## Films with (100) faces that contain oxygen: surface energy, ionisation energy and mean nearest-neighbour distance

This table holds calculated surface energy, ionisation energy and mean nearest-neighbour distance for 7 films with (100) faces that contain oxygen. The method is r2SCAN, the program VASP.

```
crystal         crystal structure    film  surface energy (J/m²)  ionisation energy (eV)  mean nearest-neighbour distance (Å)
Bi2O3(100)                 P2_1/c  10.8 Å                  0.516                   4.663                                2.156
ThSO(100)                  P4/nmm   9.8 Å                  1.202                   5.155                                2.511
HfO2(100)                P4_2/nmc   8.8 Å                  1.750                   5.287                                2.043
LaScAl2O6(100)               Imm2   8.0 Å                  1.760                   6.465                                1.944
ZrHfO4(100)                  Cmmm   6.8 Å                  0.959                   7.698                                1.987
HfGeO4(100)                  Cmmm   6.5 Å                  0.915                   8.437                                1.878
GeO2(100)                    Pbcn   4.3 Å                  1.647                   8.503                                1.762
```

Crystals with a larger mean nearest-neighbour distance mostly have a lower ionisation energy. ThSO(100) and Bi2O3(100) run against this: ThSO(100) has the larger mean nearest-neighbour distance (2.511 Å against 2.156 Å), yet its ionisation energy is higher (5.155 eV against 4.663 eV). GeO2(100) has the highest ionisation energy, 8.503 eV, and Bi2O3(100) the lowest, 4.663 eV.